Calculations with r2SCAN in VASP were carried out for 9 crystals of two elements, and the resulting volume per atom, maximum zone-centre phonon frequency without LO shift, Fermi velocity and net spin moment per atom are collected below.

```
crystal,structure,volume per atom (Å³),"max. phonon at Γ, no LO shift (cm⁻¹)",mean Fermi velocity (×10⁵ m/s),net moment per atom (μB)
AlFe,CsCl type,11.6,367.48,3.19,0.4
VC,WC type,9.3,512.43,3.70,0.4
VRh,CsCl type,14.0,184.14,3.28,1.0
Fe3Sn,Fm-3m,13.7,253.90,3.05,1.9
Fe3Ge,Cu3Au type,12.3,297.12,5.31,2.0
Fe3Pd,Cu3Au type,13.0,278.89,3.15,2.3
SmCd,CsCl type,29.2,104.12,1.00,3.0
GdS,rock salt,21.8,272.09,7.04,3.5
GdIn,CsCl type,27.2,117.75,5.20,3.7
```

A larger volume per atom mostly goes with a larger net spin moment per atom. One departure from this is found for VRh compared with Fe3Ge. The volume per atom is larger for VRh (14.0 Å³ against 12.3 Å³), but the net spin moment per atom is smaller (1.0 μB against 2.0 μB).